Computed values of outward shift of the neighbours and density of states near the Fermi level for point defects in crystals that contain titanium

The table below lists the outward shift of the neighbours and density of states near the Fermi level of 15 point defects in crystals that contain titanium, all of which were calculated with PBE+D3(BJ) in the unnamed plane-wave code.

```
crystal     crystal structure                                               defect  mean outward shift of neighbours (Å)  DOS within 0.4 eV of the Fermi level (states/eV per atom)
TiNbS4                  P-6m2                         Ti vacancy, cell of 23 atoms                                  -0.4                                                      0.596
TiSnTe4                  P2/m                  Ti-on-Sn antisite, cell of 24 atoms                                  -0.2                                                      0.563
HfTiTe4                 P-3m1                         Hf vacancy, cell of 23 atoms                                  -0.1                                                      0.578
Ti3Te2Se4               P-3m1          Ti vacancy (next to 6 Te), cell of 35 atoms                                  -0.1                                                      0.465
TiPt3Se7S                  Pm  Pt vacancy (next to 2 S and 4 Se), cell of 23 atoms                                  -0.1                                                      0.357
LiTi3S6                 P-3m1                  Ti-on-Li antisite, cell of 40 atoms                                   0.0                                                      0.466
TiMoTe2Se2               P3m1   Se-on-Te antisite (next to 3 Mo), cell of 24 atoms                                   0.0                                                      0.456
ZrTi2Se5S                P3m1     S-on-Se antisite (site 4 of 5), cell of 36 atoms                                   0.0                                                      0.259
TiPtSe4                 P-3m1           Se vacancy (site 2 of 4), cell of 35 atoms                                   0.0                                                      0.337
TiSe2               CdI2 type                         Ti vacancy, cell of 26 atoms                                   0.0                                                      0.396
TiTaMo2S8                Pmm2     S-on-Mo antisite (site 1 of 2), cell of 24 atoms                                   0.1                                                      0.459
ZrTiTeSe3                  Pm                  Zr-on-Ti antisite, cell of 24 atoms                                   0.1                                                      0.324
ZrTiSe4                  P2/m                  Zr-on-Ti antisite, cell of 24 atoms                                   0.1                                                      0.238
TiTaSe4                 P-6m2          Se vacancy (next to 3 Ta), cell of 23 atoms                                   0.2                                                      0.455
Zr3TiSe7S                P3m1           Se vacancy (site 3 of 7), cell of 35 atoms                                   0.3                                                      0.316
```

At 0.596 states/eV per atom, the density of states near the Fermi level of the Ti vacancy in TiNbS4 is the highest in the table, whereas the Zr-on-Ti antisite in ZrTiSe4 has the lowest density of states near the Fermi level, with 0.238 states/eV per atom. There is a tendency in the table for a higher density of states near the Fermi level to go together with a smaller outward shift of the neighbours, even if not every crystal fits it. Not all crystals fit this pattern, as the case of the Se vacancy in TiTaSe4 and the S-on-Se antisite in ZrTi2Se5S shows: the density of states near the Fermi level of the Se vacancy in TiTaSe4 is higher (0.455 states/eV per atom against 0.259 states/eV per atom), while its outward shift of the neighbours is larger (0.2 Å against 0.0 Å). Taking only the 4 crystals that contain zirconium, the mean density of states near the Fermi level is 0.284 states/eV per atom, while for the remaining crystals it is 0.466 states/eV per atom.